We begin with a table of 6 crystals of space group P4/mmm and their density of states at the Fermi level and maximum atomic spin moment. The values come from calculations with PBEsol, carried out in FLEUR MaX-R8.1. We should keep in mind that the mean atomic mass is taken from the formula. It is not a calculated result.

```
crystal  mean atomic mass (u)  DOS at the Fermi level (states/eV per atom)  max. spin moment of an atom (μB)
Ta4CoRu                 147.3                                        1.020                               0.3
Mn2FeCo                  56.2                                        0.902                               2.2
MnFe2Co                  56.4                                        1.062                               2.3
Mn2FeNi                  56.1                                        1.015                               2.7
Mn2FePd                  68.0                                        0.731                               3.0
MnCoNi6                  58.3                                        1.154                               3.1
```

Knowing the density of states at the Fermi level of a crystal here tells us little about its maximum atomic spin moment.